# Crystals that contain tungsten: calculated longitudinal speed of sound, mean nearest-neighbour distance and minimum optical phonon frequency

Listed are 14 crystals that contain tungsten with their longitudinal speed of sound, mean nearest-neighbour distance and minimum optical phonon frequency, as calculated by PET-MAD-S 1.6 in UPET.

| crystal | structure | longitudinal speed of sound (km/s) | mean nearest-neighbour distance (Å) | min. optical phonon at Γ (cm⁻¹) |
|---|---|---|---|---|
| Nb4W3Mo | Pm | 4.458 | 2.770 | 83 |
| Hf2WCN2 | P3m1 | 6.033 | 2.234 | 95 |
| W4MoN5 | Cm | 5.835 | 2.166 | 105 |
| ZrWN | Cm | 5.756 | 2.121 | 90 |
| CuIr2W | P4/mmm | 4.613 | 2.655 | 101 |
| WMoSiGe | P3m1 | 6.142 | 2.510 | 177 |
| Li2ZrWO6 | R3 | 6.071 | 1.943 | 157 |
| NbW2SiGe5 | Cm | 5.789 | 2.675 | 141 |
| ReW3 | P2/m | 4.458 | 2.723 | 101 |
| ZrWS4 | Pc | 5.203 | 2.443 | 66 |
| AgRu5WMo | Amm2 | 5.571 | 2.665 | 92 |
| TiTa2W2C5 | I4/mmm | 6.272 | 2.163 | 69 |
| RhW | P4/mmm | 5.190 | 2.743 | 148 |
| WMoC | P3m1 | 5.932 | 2.111 | 143 |

Crystals with a larger mean nearest-neighbour distance tend to have a lower longitudinal speed of sound, though not without exceptions. An exception is seen for WMoSiGe and ZrWN: WMoSiGe has the larger mean nearest-neighbour distance of the two (2.510 Å against 2.121 Å), yet its longitudinal speed of sound is higher (6.142 km/s against 5.756 km/s). Averaged over the 3 crystals that contain carbon, the longitudinal speed of sound is 6.079 km/s. For the remaining crystals the average is 5.371 km/s. CuIr2W and NbW2SiGe5 have nearly the same mean nearest-neighbour distance (2.655 Å and 2.675 Å) but clearly different values of the longitudinal speed of sound (4.613 km/s and 5.789 km/s).